Transverse speed of sound, elastic constant C44 and estimated Vickers hardness of crystals of space group I-4m2 that contain phosphorus from calculation

This table holds calculated values, not measured ones: the transverse speed of sound, elastic constant C44 and estimated Vickers hardness of 10 crystals of space group I-4m2 that contain phosphorus, obtained with PBEsol in VASP 6.6.1. The column for mean atomic mass needs no calculation. It follows from the formula of each crystal.

| crystal | transverse speed of sound (km/s) | mean atomic mass (u) | C44 (GPa) | estimated Vickers hardness (GPa) |
|---|---|---|---|---|
| In5As4P | 2.245 | 90 | 36 | 4.13 |
| In3SbP2 | 2.249 | 88 | 34 | 3.95 |
| In3P2N | 2.527 | 70 | 44 | 5.18 |
| Ga2InAs2P | 2.716 | 73 | 47 | 5.71 |
| Ga3P2N | 3.600 | 48 | 75 | 9.18 |
| Al2GaAsP2 | 3.648 | 43 | 58 | 6.85 |
| AlGa2P3 | 3.771 | 43 | 64 | 7.62 |
| Ga2BP3 | 4.147 | 41 | 81 | 10.30 |
| Al3P2N | 4.518 | 26 | 65 | 8.14 |
| Al3PN2 | 4.910 | 23 | 95 | 10.71 |

If I rank the crystals by elastic constant C44 and then by estimated Vickers hardness, I get the same list both times. I find the highest elastic constant C44 for Al3PN2, 95 GPa, and the lowest for In3SbP2, 34 GPa. The mean elastic constant C44 is 40 GPa for the 4 crystals that contain indium and 73 GPa for all other crystals here.